Crystals that contain magnesium: calculated longitudinal speed of sound, elastic constant C12, shear modulus and Poisson's ratio

This table collects the longitudinal speed of sound, elastic constant C12, shear modulus and Poisson's ratio of 7 crystals that contain magnesium. Each value was calculated in VASP 6.6.1 with PBE.

| crystal | structure | longitudinal speed of sound (km/s) | C12 (GPa) | shear modulus (GPa) | Poisson's ratio |
|---|---|---|---|---|---|
| MgCd3SeS3 | P3m1 | 4.176 | 43 | 16.7 | 0.3541 |
| BaMg2As2 | P-3m1 | 4.692 | 24 | 33.0 | 0.2059 |
| Mg2Sn | antifluorite | 4.634 | 26 | 25.7 | 0.2398 |
| Mg4CdS5 | R3m | 5.584 | 42 | 19.3 | 0.3439 |
| MgHgSe2 | P3m1 | 3.370 | 37 | 14.3 | 0.3518 |
| MgCl2 | I-42d | 2.183 | 0 | 2.6 | 0.2332 |
| Mg3Sb2 | P-3m1 | 4.032 | 37 | 16.5 | 0.3264 |

With 43 GPa, the elastic constant C12 of MgCd3SeS3 is the highest in the table. That of MgCl2, 0 GPa, is the lowest. The Poisson's ratio and the elastic constant C12 tend to rise together: where the Poisson's ratio is higher, the elastic constant C12 is mostly higher too. MgHgSe2 and Mg4CdS5 run against this tendency. MgHgSe2 has the higher Poisson's ratio of the two (0.3518 and 0.3439), while its elastic constant C12 is lower (37 GPa and 42 GPa).